Listed below are 11 point defects in crystals that contain gallium with their outward shift of the neighbours and maximum shift of a host atom. The values were calculated in VASP at the r2SCAN level.

<table>
<tr><th>crystal</th><th>crystal structure</th><th>defect</th><th>mean outward shift of neighbours (Å)</th><th>max. shift of a host atom (Å)</th></tr>
<tr><td>AlGa2As3</td><td>Cmc2_1</td><td>Ga-on-Al antisite, cell of 36 atoms</td><td>0.00</td><td>0.00</td></tr>
<tr><td>AlGaBAs3</td><td>P3m1</td><td>Al-on-Ga antisite, cell of 24 atoms</td><td>0.00</td><td>0.00</td></tr>
<tr><td>Li3AlGa2O6</td><td>C2/m</td><td>Li vacancy (site 2 of 2), cell of 35 atoms</td><td>0.06</td><td>0.07</td></tr>
<tr><td>GaAlN2</td><td>P3m1</td><td>N vacancy (next to 1 Al and 3 Ga), cell of 31 atoms</td><td>-0.06</td><td>0.09</td></tr>
<tr><td>AlGaCu</td><td>half-Heusler</td><td>Cu vacancy, cell of 23 atoms</td><td>-0.07</td><td>0.09</td></tr>
<tr><td>Ga7Pd3</td><td>Im-3m</td><td>Ga-on-Pd antisite, cell of 40 atoms</td><td>0.10</td><td>0.19</td></tr>
<tr><td>Ga2Au</td><td>antifluorite</td><td>Au vacancy, cell of 23 atoms</td><td>-0.21</td><td>0.21</td></tr>
<tr><td>Al5GaP6</td><td>P31m</td><td>P vacancy (site 1 of 3), cell of 35 atoms</td><td>-0.17</td><td>0.25</td></tr>
<tr><td>AlGa2AsP2</td><td>P3m1</td><td>As vacancy, cell of 23 atoms</td><td>-0.15</td><td>0.28</td></tr>
<tr><td>Zn2AlGa3O8</td><td>R-3m</td><td>O vacancy (next to 1 Al, 2 Ga and 1 Zn), cell of 27 atoms</td><td>-0.08</td><td>0.33</td></tr>
<tr><td>Ga5InSb4As2</td><td>P3m1</td><td>Ga vacancy (site 4 of 5), cell of 35 atoms</td><td>-0.28</td><td>0.38</td></tr>
</table>

No crystal in the table had an outward shift of the neighbours above that of the Ga-on-Pd antisite in Ga7Pd3, which was 0.10 Å, or below that of the Ga vacancy in Ga5InSb4As2, which was -0.28 Å. Crystals with a larger maximum shift of a host atom mostly had a smaller outward shift of the neighbours. The tendency did not hold for the O vacancy in Zn2AlGa3O8 and the Au vacancy in Ga2Au. The O vacancy in Zn2AlGa3O8 had a maximum shift of a host atom of 0.33 Å and an outward shift of the neighbours of -0.08 Å, while the Au vacancy in Ga2Au had 0.21 Å and -0.21 Å, so the larger maximum shift of a host atom came with the larger outward shift of the neighbours.